This table holds the density and volume per atom of 8 crystals of space group P6_3mc. The numbers come from PBE calculations run in the unnamed plane-wave code. No calculation is needed for the mean atomic mass. The formula gives it.

| crystal | density (g/cm³) | volume per atom (Å³) | mean atomic mass (u) |
|---|---|---|---|
| TiAl2N3 | 3.541 | 11.2 | 24 |
| HfAl2N3 | 6.233 | 12.2 | 46 |
| ZrAl2N3 | 4.200 | 12.3 | 31 |
| Ga3As2P | 4.751 | 22.7 | 65 |
| Al2GaSb3 | 4.497 | 30.1 | 81 |
| Mg2ZnTe3 | 4.187 | 32.8 | 83 |
| Te | 4.407 | 48.1 | 128 |
| Sr | 2.653 | 54.8 | 88 |

Crystals with a higher mean atomic mass tend to have a larger volume per atom as well. Take HfAl2N3 and ZrAl2N3. The mean atomic mass of HfAl2N3 is higher (46 u vs. 31 u), but its volume per atom is smaller (12.2 Å³ vs. 12.3 Å³). This goes against the trend.